**Mean nearest-neighbour distance and Fermi velocity in crystals of the Cu3Au type**

This table covers 8 crystals of the Cu3Au type. Its columns give the mean nearest-neighbour distance and Fermi velocity. The numbers come from r2SCAN calculations run in VASP.

```
crystal  mean nearest-neighbour distance (Å)  mean Fermi velocity (×10⁵ m/s)
LiAu3                                  2.846                           8.751
Rb3Sr                                  4.888                           5.172
HfRh3                                  2.767                           4.710
LaHg3                                  3.360                           4.253
HfPd3                                  2.813                           3.738
Ta3Hg                                  2.957                           3.730
Pt3Rh                                  2.765                           3.577
Pd3Pb                                  2.883                           2.320
```

Which crystal has the largest mean nearest-neighbour distance? The answer is Rb3Sr, with 4.888 Å. The smallest mean nearest-neighbour distance is found for Pt3Rh, with 2.765 Å. Next, compare the mean nearest-neighbour distance with the Fermi velocity. In this table, the two show no clear relation.